Table of electron affinity, ionisation energy and minimum direct gap for films that contain tin

The table below lists the electron affinity, ionisation energy and minimum direct gap of 14 films that contain tin, as I calculated them with PBE in GPAW. For the structures I relied on a prior relaxation with PBEsol.

| crystal | crystal structure | film | electron affinity (eV) | ionisation energy (eV) | minimum direct gap (eV) |
|---|---|---|---|---|---|
| Si2GeSn(11-20) | P3m1 | 4.1 Å, H-capped | 2.793 | 5.38 | 3.0 |
| CsRbSnF6(11-20) | P3m1 | 12.4 Å | 2.833 | 8.00 | 5.2 |
| Ge2Sn(11-20) | P3m1 | 4.2 Å, H-capped | 3.070 | 4.79 | 2.1 |
| Li2CdGe2Sn(11-20) | R3m | 4.5 Å | 3.464 | 3.68 | 0.4 |
| SiGe2Sn(11-20) | R3m | 8.2 Å, H-capped | 3.475 | 4.53 | 1.2 |
| Sn2S3(010) | Pnma | 3.8 Å | 3.475 | 5.66 | 2.2 |
| Si2GeSnC2(010) | Cm | 3.4 Å | 3.589 | 4.89 | 1.5 |
| Ge2SnTe2Se(11-20) | P3m1 | 4.2 Å | 3.702 | 4.48 | 0.9 |
| GeSnSeS(110) | Pmc2_1 | 8.8 Å | 3.825 | 4.83 | 1.1 |
| SnPbTe2(11-20) | R-3m | 9.0 Å | 3.899 | 4.53 | 0.7 |
| CdSnAsP(11-20) | R3m | 8.5 Å | 4.477 | 4.89 | 0.4 |
| BeSnP2(110) | I-42d | 5.7 Å | 4.962 | 5.18 | 0.6 |
| SnSiO4(100) | Pmn2_1 | 8.9 Å | 5.770 | 6.13 | 0.4 |
| SnO2(001) | rutile | 8.0 Å | 5.812 | 6.43 | 0.6 |

As a rule, the electron affinity falls as the minimum direct gap rises in this table, though not in every case. The tendency does not hold for GeSnSeS(110) and Li2CdGe2Sn(11-20). The minimum direct gap of GeSnSeS(110) is larger (1.1 eV against 0.4 eV), but its electron affinity (3.825 eV) is larger than that of Li2CdGe2Sn(11-20) (3.464 eV).